For 13 crystals that contain oxygen, the volumes per atom were calculated with PET-OMAD-S using UPET 0.3.1, and the results are collected in the table below. The mean atomic mass in the table is not a calculated result but follows directly from the chemical formula.

```
crystal           structure  mean atomic mass (u)  volume per atom (Å³)
Cr3O                  P-31c                  43.0                 9.940
GePbO4               I4_1md                  57.3                11.805
Na2W3O9               P-3m1                  53.0                12.274
Ag2W3O9               P-3m1                  65.1                12.381
MgSnO3     cubic perovskite                  38.2                12.657
ScInO3             P6_3/mmc                  41.6                12.737
Sr2MgTeO6             Fm-3m                  42.3                12.739
Ta2PbO6                Pnma                  73.9                13.325
Ba2TiPbO6              Amm2                  62.6                14.515
BaPbO3                 Imma                  78.5                15.810
K2ZrO3                 Pnma                  36.2                17.492
HfSi2GeO8              P3m1                  36.3                20.661
CsRe2BiO8             P-3m1                  70.2                22.186
```

At 22.186 Å³, the volume per atom of CsRe2BiO8 is the largest in the set. At the other end, Cr3O has a volume per atom of 9.940 Å³. Within this set, knowing the volume per atom of a crystal says little about its mean atomic mass.